## Crystals with the zinc-blende structure: refractive index at 589 nm and refractive index at 193 nm

The table lists the refractive index at 589 nm and refractive index at 193 nm of 6 crystals with the zinc-blende structure, calculated with HSE06 in VASP 6.6.1.

| crystal | refractive index at 589 nm | refractive index at 193 nm |
|---|---|---|
| ScN | 2.40 | 3.11 |
| BAs | 2.98 | 4.86 |
| MgSe | 2.13 | 2.94 |
| SiC | 2.49 | 3.58 |
| BP | 2.90 | 4.73 |
| GaN | 2.22 | 2.64 |

The highest refractive index at 589 nm is found for BAs, the lowest refractive index at 589 nm for MgSe. A higher refractive index at 589 nm is mostly accompanied by a higher refractive index at 193 nm. Compared with MgSe, GaN has a higher refractive index at 589 nm (2.22 against 2.13), while its refractive index at 193 nm is lower (2.64 against 2.94).